# Substitution energy and change in volume per atom of arsenic-doped crystals that contain sulfur

The table lists the substitution energy and change in volume per atom of 8 arsenic-doped crystals that contain sulfur. All values were calculated with PBE+D3(BJ) in VASP 6.6.1.

| crystal | crystal structure | defect | substitution energy (eV) | change in volume (%) |
|---|---|---|---|---|
| Mo2TeSe2S | P3m1 | As-doped, cell of 36 atoms | 0.34 | -1.1 |
| Hf3SeS5 | P3m1 | As-doped, cell of 36 atoms | 2.70 | -0.1 |
| ZrSnS4 | P-3m1 | As-doped, cell of 36 atoms | 2.13 | 0.4 |
| Sc2CuSeS3 | P-6m2 | As-doped, cell of 28 atoms | 1.82 | -1.4 |
| SnSeS | P3m1 | As-doped, cell of 36 atoms | 1.46 | -0.2 |
| Pt2TeSeS2 | Pm | As-doped, cell of 24 atoms | 0.07 | -2.0 |
| Hf3Se2S4 | P-3m1 | As-doped, cell of 36 atoms | 2.14 | -0.6 |
| Hg3TeS2 | C2 | As-doped, cell of 24 atoms | 1.15 | -1.2 |

The change in volume per atom ranges from -2.0 % for As-doped Pt2TeSeS2 to 0.4 % for As-doped ZrSnS4. Sorting by change in volume per atom roughly sorts by substitution energy in the same direction. The match is not exact.

As-doped Mo2TeSe2S and As-doped Sc2CuSeS3 do not fit the tendency. The change in volume per atom is -1.1 % for As-doped Mo2TeSe2S and -1.4 % for As-doped Sc2CuSeS3. The substitution energy is 0.34 eV for As-doped Mo2TeSe2S and 1.82 eV for As-doped Sc2CuSeS3, so the substitution energy of As-doped Mo2TeSe2S is lower. The mean change in volume per atom is -1.4 % for the 3 crystals that contain tellurium. It is -0.4 % for the remaining ones.

All defects here carry no charge. Atoms are exchanged with the pure elements in computing their energies.